**Scandium-doped crystals: calculated change in volume per atom and distance to the site's neighbours**

This table summarises the change in volume per atom and distance to the site's neighbours of 7 scandium-doped crystals. Each value comes from a PET-OMAD-S calculation run in UPET.

```
crystal,crystal structure,defect,change in volume (%),mean distance to neighbours (Å)
ZrNbF6,Fm-3m,"Sc-doped, cell of 32 atoms",-1.3,2.057
Sr3Ca2O5,C2/m,"Sc-doped, cell of 30 atoms",-3.1,2.220
LaYAl2O6,Imm2,"Sc-doped, cell of 40 atoms",-1.8,2.575
CaHfAs2,R-3m,"Sc-doped, −0.5% biaxial strain in the (0001) plane, cell of 28 atoms",0.2,2.725
TiAl6Mo,P4/mmm,"Sc-doped, −1.2% biaxial strain in the (001) plane, cell of 32 atoms",0.7,2.801
HfFe2MoSb2,R3m,"Sc-doped, cell of 24 atoms",0.1,2.823
Ti3TaSi4,Pmmm,"Sc-doped, cell of 32 atoms",1.0,2.824
```

There is a broad tendency for a larger distance to the site's neighbours to go with a larger change in volume per atom. Sc-doped Sr3Ca2O5 and Sc-doped ZrNbF6 go against this tendency. Sc-doped Sr3Ca2O5 has the larger distance to the site's neighbours (2.220 Å against 2.057 Å), yet its change in volume per atom is smaller (−3.1 % against −1.3 %). Sc-doped Ti3TaSi4 tops the table for change in volume per atom with 1.0 %, while Sc-doped Sr3Ca2O5 comes last with −3.1 %.